# Crystals that contain vanadium, calculated degree of spin polarisation near the Fermi level, mean nearest-neighbour distance and net spin moment per atom

This memo covers 9 crystals that contain vanadium. Their degree of spin polarisation near the Fermi level, mean nearest-neighbour distance and net spin moment per atom were calculated with VASP using PBEsol, and the results are tabulated below.

| crystal | degree of spin polarisation (%) | mean nearest-neighbour distance (Å) | net moment per atom (μB) |
|---|---|---|---|
| VGe3 (Pm-3n) | 37.2 | 2.58 | 0.383 |
| CsVO2 (P4/mmm) | 71.5 | 2.47 | 0.647 |
| VPtSi (half-Heusler) | 94.7 | 2.49 | 0.332 |
| Hf2VO6 (P-3m1) | 100.0 | 2.09 | 0.111 |
| VAg8 (I4/mmm) | 47.4 | 2.85 | 0.373 |
| TaVP2 (P4/mmm) | 28.9 | 2.46 | 0.212 |
| HfVS4 (P-4m2) | 88.8 | 2.46 | 0.169 |
| NbVSe5 (Cm) | 46.1 | 2.35 | 0.112 |
| VN (zinc blende) | 14.5 | 1.90 | 0.067 |

Of the crystals listed, VAg8 has the largest mean nearest-neighbour distance (2.85 Å) and VN the smallest (1.90 Å). On the whole, crystals with a larger mean nearest-neighbour distance also have a larger net spin moment per atom. Compare VAg8 with CsVO2: mean nearest-neighbour distance 2.85 Å against 2.47 Å, net spin moment per atom 0.373 μB against 0.647 μB. Here the larger mean nearest-neighbour distance comes with a smaller net spin moment per atom, contrary to the tendency. CsVO2 and TaVP2 are almost level on mean nearest-neighbour distance, at 2.47 Å and 2.46 Å, yet the net spin moment per atom is 0.647 μB for the one and 0.212 μB for the other.